Distance to the site's neighbours and change in volume per atom across point defects in crystals that contain barium

For 13 point defects in crystals that contain barium, the table gives the distance to the site's neighbours and change in volume per atom as PBE calculations in Quantum ESPRESSO yield them.

```
crystal     crystal structure                      defect  mean distance to neighbours (Å)  change in volume (%)
BaRh2As2               I4/mmm                      25% Pt                             2.53                   1.0
BaLiF3       cubic perovskite  La-doped, cell of 40 atoms                             2.75                  -1.3
Ba2SrZr3O9              P-3m1  La-doped, cell of 30 atoms                             2.95                  -0.4
BaLiBi                  P-62m                    11.1% Cd                             3.63                   0.6
Ba2PbO4                I4/mmm                       25% F                             2.50                   8.8
Ba3SrNb2O9              P-3m1  Mo-doped, cell of 30 atoms                             1.89                  -0.9
Ba3N                 P6_3/mcm                    5.56% Ca                             2.42                  -1.9
Ba2FeMoO6               Fm-3m   W-doped, cell of 40 atoms                             1.95                   0.3
BaF2                 fluorite                      25% Cs                             2.92                   6.2
BaZrO3       cubic perovskite  Ni-doped, cell of 35 atoms                             1.99                  -3.3
Ba2ZrTiO6               Fm-3m  Ta-doped, cell of 40 atoms                             2.01                   1.2
Ba2TiPbO6               Fm-3m                     16.7% N                             2.12                   2.1
Ba2S3                  I4_1md                       25% Y                             2.82                  -7.4
```

Mo-doped Ba3SrNb2O9 has the smallest distance to the site's neighbours of the set and BaLiBi with 11.1% Cd the largest, with 1.89 Å and 3.63 Å. Knowing the distance to the site's neighbours of a crystal here tells little about its change in volume per atom. Averaged over the 7 crystals that contain oxygen, the distance to the site's neighbours comes to 2.20 Å, compared with 2.84 Å for the rest. For BaRh2As2 with 25% Pt the distance to the site's neighbours is 2.53 Å and for Ba2PbO4 with 25% F it is 2.50 Å, almost the same, but the change in volume per atom reaches 1.0 % and 8.8 % respectively.